## Computed values: formation energy and maximum atomic spin moment of crystals of space group Amm2

The table lists 9 crystals of space group Amm2 with their formation energy and maximum atomic spin moment. All values were calculated with PBEsol in VASP.

| crystal | formation energy (eV/atom) | max. spin moment of an atom (μB) |
|---|---|---|
| Fe3Co4Ni | 0.0566 | 2.44 |
| Co5Pd | 0.0545 | 1.73 |
| MnFeNi9Pt | -0.0628 | 3.20 |
| Fe3Pt2Re3 | -0.0872 | 1.72 |
| MnZn3Te3Se | -0.3406 | 4.22 |
| MnFe3Co4B4 | -0.3542 | 1.74 |
| Fe2CoMo3B3 | -0.4385 | 1.17 |
| BaSrFe4P3Br3 | -0.6502 | 2.33 |
| NaHf2FeO6 | -2.5051 | 3.90 |

There is no clear link between maximum atomic spin moment and formation energy in this table. Of all the crystals here, Fe3Co4Ni has the highest formation energy: 0.0566 eV/atom. At the other end sits NaHf2FeO6, with -2.5051 eV/atom.